# Calculated surface energy, electron affinity and minimum direct gap of films with (11-20) faces

Calculated values of surface energy, electron affinity and minimum direct gap for 11 films with (11-20) faces follow. Method: PBEsol. Program: Quantum ESPRESSO 7.5.

| crystal | crystal structure | film | surface energy (J/m²) | electron affinity (eV) | minimum direct gap (eV) |
|---|---|---|---|---|---|
| CuCl(11-20) | wurtzite | 5.6 Å | 0.00 | 3.412 | 2.10 |
| CuAgBr2(11-20) | R3m | 6.1 Å | 0.02 | 4.122 | 1.42 |
| Pb2SeS(11-20) | P3m1 | 10.1 Å | 0.15 | 3.043 | 1.40 |
| MgZnCd3Te5(11-20) | R3m | 4.5 Å | 0.25 | 3.301 | 2.19 |
| Mg3Hg2SeS4(11-20) | R3m | 4.1 Å | 0.36 | 3.786 | 2.03 |
| AlGaPN(11-20) | P3m1 | 8.6 Å | 0.39 | 3.930 | 1.06 |
| AlGaSbP(11-20) | P3m1 | 4.1 Å | 0.46 | 3.927 | 1.65 |
| AlIn2SbAs2(11-20) | P3m1 | 6.5 Å | 0.52 | 4.649 | 0.47 |
| Ga2In2SbAs3(11-20) | R3m | 6.4 Å | 0.57 | 4.649 | 0.54 |
| Ga5SbAs4(11-20) | R3m | 8.1 Å | 0.60 | 4.039 | 1.11 |
| AlBBiAs(11-20) | R3m | 3.9 Å | 0.64 | 3.942 | 1.24 |

Minimum direct gap and electron affinity tend to run opposite ways: a larger minimum direct gap mostly means a smaller electron affinity. CuAgBr2(11-20) and AlGaPN(11-20) run against the tendency. CuAgBr2(11-20) has the larger minimum direct gap, 1.42 eV against 1.06 eV, yet the larger electron affinity, 4.122 eV against 3.930 eV. Mg3Hg2SeS4(11-20) is also an exception: its minimum direct gap is larger than that of Pb2SeS(11-20) (2.03 eV against 1.40 eV), yet its electron affinity, 3.786 eV, is larger than the 3.043 eV of Pb2SeS(11-20). The 4 crystals that contain arsenic have a mean minimum direct gap of 0.84 eV, the others one of 1.69 eV.